### Young's modulus and mean nearest-neighbour distance for a set of crystals that contain silver

We have now completed PBEsol calculations in SIESTA for 9 crystals that contain silver, and the table below gives the resulting Young's modulus and mean nearest-neighbour distance for each of them.

```
crystal,structure,Young's modulus (GPa),mean nearest-neighbour distance (Å)
LiAg3O2,R-3m,7.9,1.92
LiAgO,P4/mmm,98.8,2.07
InAgO,C2/c,24.5,2.17
ScAg3C,Pm-3m,113.5,2.33
Cu2AgRh,P2/m,165.6,2.64
CuAg,P4/mmm,123.9,2.69
Na5Ag3Se4,P-43m,47.6,2.80
NaAg3I4,P-43m,7.1,2.85
AgInTe2,R-3m,66.1,2.95
```

Of all the entries, AgInTe2 shows the largest mean nearest-neighbour distance, namely 2.95 Å, and LiAg3O2 the smallest, namely 1.92 Å. Knowing the mean nearest-neighbour distance of a crystal in this table tells us little about its Young's modulus.